Effective hole mass, band gap and effective electron mass for a set of crystals of three elements

VASP calculations at the LAK level gave the effective hole mass, band gap and effective electron mass of 7 crystals of three elements shown in the table. The geometries were taken from earlier relaxations with PBE.

```
crystal	hole mass (mₑ)	band gap (eV)	electron mass (mₑ)
Cu4SnAs10 (R3m)	0.284	0.3	0.2
ZrSiC2 (P6_3mc)	0.327	1.2	0.3
GeSnO4 (Pmn2_1)	1.556	1.6	0.2
Al4InN5 (R3m)	0.804	1.9	0.4
KAgBr2 (P-3m1)	1.267	3.0	0.3
HgPb3Se4 (R-3m)	0.575	0.7	0.2
Al2Ga3Sb5 (I-4m2)	0.129	0.9	0.1
```

Of all crystals in the table, KAgBr2 has the largest band gap, at 3.0 eV. Cu4SnAs10 has the smallest, at 0.3 eV. Crystals with a larger band gap mostly also have a larger effective hole mass. ZrSiC2 has a larger band gap than HgPb3Se4 (1.2 eV against 0.7 eV), but its effective hole mass is smaller (0.327 mₑ against 0.575 mₑ).